The mean nearest-neighbour distance and density in this table belong to 8 crystals of space group P4/nmm and result from calculations with rVV10 in VASP 6.6.1. You do not need a calculation for the mean atomic mass, since the formula already gives it.

| crystal | mean atomic mass (u) | mean nearest-neighbour distance (Å) | density (g/cm³) |
|---|---|---|---|
| ZnO | 40.69 | 2.03 | 4.912 |
| GeO | 44.31 | 2.11 | 4.899 |
| CdSnO2 | 65.78 | 2.26 | 6.383 |
| SnO | 67.35 | 2.27 | 5.981 |
| PbO | 111.60 | 2.37 | 8.894 |
| FeTe | 91.72 | 2.60 | 6.795 |
| Cu2Sb | 82.95 | 2.63 | 7.997 |
| ZrIn | 103.02 | 3.04 | 7.183 |

You can see a tendency for the mean atomic mass to be higher where the mean nearest-neighbour distance is larger. Cu2Sb and PbO go against the tendency. The mean nearest-neighbour distance of Cu2Sb is larger (2.63 Å, compared with 2.37 Å), and still its mean atomic mass is lower: 82.95 u compared with 111.60 u. Down one group, the mean nearest-neighbour distance rises steadily: GeO 2.11 Å, SnO 2.27 Å, PbO 2.37 Å.